Aluminium vacancies, maximum shift of a host atom and outward shift of the neighbours

The data set covers 13 aluminium vacancies. For each of them the table gives the maximum shift of a host atom and outward shift of the neighbours, calculated with PBEsol in Quantum ESPRESSO.

\begin{tabular}{lrrrr}
\hline
crystal & crystal structure & defect & max. shift of a host atom (Å) & mean outward shift of neighbours (Å) \\
\hline
Al2Ga2As3P & Cm & Al vacancy (next to 4 As), cell of 31 atoms & 0.32 & -0.30 \\
Al3BAs4 & R3m & Al vacancy (site 3 of 3), cell of 31 atoms & 0.28 & -0.28 \\
LiAl2Pt & Heusler & Al vacancy, cell of 31 atoms & 0.56 & -0.24 \\
ScAl2 & cubic Laves & Al vacancy, cell of 23 atoms & 0.12 & -0.11 \\
AlP & wurtzite & Al vacancy, cell of 35 atoms & 0.10 & -0.09 \\
AlCo & R-3m & Al vacancy, cell of 31 atoms & 0.13 & -0.08 \\
Al & fcc & Al vacancy, cell of 26 atoms & 0.04 & -0.04 \\
AlIr & CsCl type & Al vacancy, cell of 31 atoms & 0.06 & 0.01 \\
Sc2Al2InN5 & R-3m & Al vacancy, cell of 39 atoms & 0.14 & 0.12 \\
Al2PN & R3m & Al vacancy (4-fold site), −1.5\% biaxial strain in the (0001) plane, cell of 27 atoms & 0.74 & 0.18 \\
GaAlN2 & P3m1 & Al vacancy (site 2 of 2), cell of 31 atoms & 0.22 & 0.21 \\
TaNb3Al4O16 & Immm & Al vacancy (site 1 of 2), cell of 23 atoms & 0.33 & 0.21 \\
Al3Ga2InN6 & Cm & Al vacancy (site 3 of 3), cell of 35 atoms & 0.28 & 0.24 \\
\hline
\end{tabular}

The outward shift of the neighbours and the maximum shift of a host atom appear unrelated in this set of crystals. I split the table into the 4 crystals that contain nitrogen and the others. The mean outward shift of the neighbours is 0.19 Å for the first group and -0.10 Å for the second. In this table the Al vacancy in Al3Ga2InN6 reaches the largest outward shift of the neighbours, 0.24 Å, while the Al vacancy in Al2Ga2As3P has the smallest outward shift of the neighbours, -0.30 Å.